# Calculated band gaps of crystals that contain mercury

We calculate the band gaps of 10 crystals that contain mercury with LDA, using Quantum ESPRESSO, and collect the results in the table below. The crystal structures were relaxed with PBEsol before these calculations. Unlike the other columns, the mean atomic mass comes from the chemical formula, not from a calculation.

| crystal | structure | band gap (eV) | mean atomic mass (u) |
|---|---|---|---|
| CdHg2Se3 | Cm | 0.000 | 125 |
| CoHg5O6 | P3m1 | 0.000 | 96 |
| AgHgS | Cmcm | 0.000 | 114 |
| Be2Hg3Se4S | I-4m2 | 0.000 | 97 |
| LaHg5 | P6/mmm | 0.000 | 190 |
| Zn4HgTe5 | R3m | 0.290 | 110 |
| Zn3CdHgS5 | R3m | 0.613 | 67 |
| MgHgS2 | P-4m2 | 0.939 | 72 |
| AlGaHgSe2 | C2/m | 1.114 | 91 |
| K2HgO2 | I4/mmm | 2.092 | 62 |

In general, a larger band gap goes with a lower mean atomic mass in this table. Zn4HgTe5 and CoHg5O6 go against the tendency. The band gap of Zn4HgTe5 is larger (0.290 eV, compared with 0.000 eV), and still its mean atomic mass is higher: 110 u compared with 96 u.